This table gives calculated values of the volume per atom and minimum direct gap for 11 crystals that contain tin. The calculations were carried out with revTPSS in VASP. The mean atomic mass needs no calculation, since it is determined by the formula of each crystal. Not all of these crystals are necessarily obtainable in practice, since calculations like these cannot show that, and some exist only on paper.

```
crystal                    volume per atom (Å³)  mean atomic mass (u)  minimum direct gap (eV)
SiSn (P3m1)                                27.1                  73.4                      0.4
Si3Ge4Sn (P-43m)                           23.2                  61.7                      0.2
HfSnO4 (P-4m2)                             11.3                  60.2                      2.1
Sn3N4 (Fd-3m)                              13.4                  58.9                      0.4
SrSnO3 (cubic perovskite)                  13.7                  50.9                      2.1
SnO2 (I4_1/amd)                            13.9                  50.2                      2.0
ZrTiSn2O6 (P4mm)                           13.5                  47.3                      1.7
TiGe2SnO6 (P4/mmm)                         12.3                  40.8                      1.9
SnSiO4 (I4_1/a)                             9.8                  35.1                      2.2
Si3SnC4 (P3m1)                             11.7                  31.4                      2.3
Mg2TiSnO6 (P4/mmm)                         12.1                  31.1                      2.1
```

Of all the entries, SnSiO4 shows the smallest volume per atom and SiSn the largest, with values of 9.8 Å³ and 27.1 Å³ respectively. The volume per atom and the minimum direct gap tend to move in opposite directions: most crystals with a larger volume per atom have a smaller minimum direct gap. The comparison of SrSnO3 with TiGe2SnO6 runs against this pattern. Although SrSnO3 has a larger volume per atom (13.7 Å³ versus 12.3 Å³), its minimum direct gap of 2.1 eV is larger than that of TiGe2SnO6 (1.9 eV). The mean volume per atom is 12.4 Å³ among the 7 crystals that contain oxygen and 18.9 Å³ among those that do not. Although Sn3N4 and ZrTiSn2O6 are almost equal in volume per atom, at 13.4 Å³ and 13.5 Å³, their minimum direct gap differs markedly: 0.4 eV against 1.7 eV.